**Effective hole mass, band gap and formation energy of crystals of space group I4/mmm that contain fluorine**

The table lists the effective hole mass, band gap and formation energy of 12 crystals of space group I4/mmm that contain fluorine, as calculated with PBEsol in VASP 6.6.1.

```
crystal     hole mass (mₑ)  band gap (eV)  formation energy (eV/atom)
Na5Li3F8             2.317            6.8                       -2.75
Na2MgF4              3.284            5.8                       -3.06
K2PbF4               0.552            3.3                       -2.48
Mg3Br4F2             1.333            3.3                       -2.11
In2CdF4              2.452            2.3                       -1.76
K2HgF4               0.845            1.8                       -2.16
Ba3In2O5F2           0.787            1.8                       -2.56
Na3In2F5             1.642            1.6                       -2.23
Zn2CdBr4F2           0.894            1.4                       -1.26
Bi2Cl5F              0.110            1.2                       -1.17
NaBrF                1.144            0.8                       -1.77
Ag3Cl2F              0.709            0.5                       -0.57
```

The largest band gap in the table is found for Na5Li3F8 (6.8 eV), the smallest for Ag3Cl2F (0.5 eV). Crystals with a larger band gap tend to have a lower formation energy. An exception is formed by Mg3Br4F2 and Ba3In2O5F2: the band gap of Mg3Br4F2 (3.3 eV) is larger than that of Ba3In2O5F2 (1.8 eV), yet its formation energy (-2.11 eV/atom) is higher than that of Ba3In2O5F2 (-2.56 eV/atom). For the 4 crystals that contain sodium, the band gap averages 3.8 eV, whereas the remaining crystals average 1.9 eV. It is usual for band gaps from PBEsol to fall below the measured ones.